Below are 7 point defects in crystals that contain oxygen with their defect formation energy and gap between filled and empty levels. The values were calculated with PBE, using VASP.

```json
[
  {"crystal": "SiGeO4", "crystal structure": "P2_1/c", "defect": "Si-on-Ge antisite, cell of 36 atoms", "defect formation energy (eV)": -2.9, "gap between filled and empty levels (eV)": 2.723},
  {"crystal": "Zr2HfTiO8", "crystal structure": "P-42m", "defect": "Ti-on-Zr antisite, cell of 24 atoms", "defect formation energy (eV)": 1.8, "gap between filled and empty levels (eV)": 2.647},
  {"crystal": "YClO", "crystal structure": "P4/nmm", "defect": "O vacancy, cell of 23 atoms", "defect formation energy (eV)": 6.3, "gap between filled and empty levels (eV)": 1.764},
  {"crystal": "Al2O3", "crystal structure": "Pbcn", "defect": "Al vacancy, cell of 39 atoms", "defect formation energy (eV)": 3.8, "gap between filled and empty levels (eV)": 0.030},
  {"crystal": "AlInO3", "crystal structure": "P6_3/mmc", "defect": "In vacancy, cell of 29 atoms", "defect formation energy (eV)": 8.2, "gap between filled and empty levels (eV)": 0.000},
  {"crystal": "MgZn2O3", "crystal structure": "Cm", "defect": "Zn vacancy (site 2 of 4), cell of 35 atoms", "defect formation energy (eV)": 5.5, "gap between filled and empty levels (eV)": 0.000},
  {"crystal": "La4MgS6O", "crystal structure": "P6_3mc", "defect": "Mg-on-La antisite (10-fold site), cell of 24 atoms", "defect formation energy (eV)": 4.3, "gap between filled and empty levels (eV)": 0.000}
]
```

The gap between filled and empty levels and the defect formation energy mostly run opposite: where the gap between filled and empty levels is larger, the defect formation energy tends to be lower. The O vacancy in YClO and the Mg-on-La antisite in La4MgS6O go against this. The gap between filled and empty levels of the O vacancy in YClO is larger (1.764 eV against 0.000 eV), but its defect formation energy is higher (6.3 eV against 4.3 eV).